The table below contains 7 crystals of space group P2_1/c, together with their formation energy and shear modulus as calculated in SevenNet 0.13.0 with SevenNet-0.

| crystal | formation energy (eV/atom) | shear modulus (GPa) |
|---|---|---|
| HfO2 | -3.594 | 91 |
| LuTaO4 | -3.318 | 53 |
| TiNbO4 | -2.622 | 81 |
| Rb2SrCaBr6 | -2.095 | 7 |
| Rb2SrSnBr6 | -1.721 | 6 |
| Mg3N2O8 | -1.256 | 39 |
| MgCoTe4 | -0.348 | 18 |

The table shows a tendency for the formation energy to be lower in crystals whose shear modulus is higher. The tendency does not hold for every pair. For Mg3N2O8, the shear modulus is higher than for Rb2SrCaBr6 (39 GPa and 7 GPa), but the formation energy is higher (-1.256 eV/atom and -2.095 eV/atom). A further exception is MgCoTe4. Its shear modulus of 18 GPa is higher than the 6 GPa of Rb2SrSnBr6, yet its formation energy, -0.348 eV/atom, is higher than that of Rb2SrSnBr6 (-1.721 eV/atom). Among the crystals listed, 4 contain oxygen. Their mean shear modulus is 66 GPa, compared with 10 GPa for the rest.